Crystals with the rock-salt structure: Fermi velocity, density of states near the Fermi level and lattice parameter a

I calculated the Fermi velocity, density of states near the Fermi level and lattice parameter a of 8 crystals with the rock-salt structure with PBEsol in VASP, and the table below lists the results.

| crystal | mean Fermi velocity (×10⁵ m/s) | DOS within 0.2 eV of the Fermi level (states/eV per atom) | a (Å) |
|---|---|---|---|
| HoP | 0.3 | 8.3 | 5.546 |
| TmN | 0.7 | 3.9 | 4.753 |
| PrN | 0.6 | 3.4 | 4.975 |
| YHg | 3.9 | 1.3 | 6.054 |
| NaSi | 6.7 | 0.7 | 5.779 |
| PtTe | 11.3 | 0.5 | 5.504 |
| HfO | 7.6 | 0.5 | 4.507 |
| BAs | 12.2 | 0.4 | 4.576 |

Where the density of states near the Fermi level is higher, the Fermi velocity tends to be lower, with some exceptions. Compare TmN with PrN: the first has the higher density of states near the Fermi level (3.9 states/eV per atom against 3.4 states/eV per atom) and still the higher Fermi velocity (0.7 ×10⁵ m/s against 0.6 ×10⁵ m/s). The highest density of states near the Fermi level here belongs to HoP, at 8.3 states/eV per atom. At the other end is BAs, with 0.4 states/eV per atom.